Band gaps across crystals that contain phosphorus

The rows hold 7 crystals that contain phosphorus. Their band gaps are calculated values, obtained with BLYP in Quantum ESPRESSO. Before these calculations, each structure was relaxed with PBEsol. Unlike the other values, mean atomic mass is taken directly from the formula.

```
crystal     structure  mean atomic mass (u)  band gap (eV)
BP           wurtzite                  20.9           1.32
LiZnPS4           I-4                  33.1           2.68
Al4AsP3           R3m                  34.5           1.56
Al2GaIn2P5         Cm                  50.8           1.04
AlTlP2            R3m                  73.3           0.48
GaTlP2            R3m                  84.0           0.00
InTlP2            R3m                  95.3           0.00
```

Of the crystals, 3 contain thallium. Their mean band gap is 0.16 eV, against 1.65 eV for the others. Sort the rows by mean atomic mass, and the band gap mostly falls. Compare LiZnPS4 with BP. The mean atomic mass is 33.1 u for LiZnPS4 and 20.9 u for BP. The band gap is 2.68 eV and 1.32 eV. So LiZnPS4 has the higher mean atomic mass and yet the larger band gap.

BLYP usually gives band gaps below the measured values.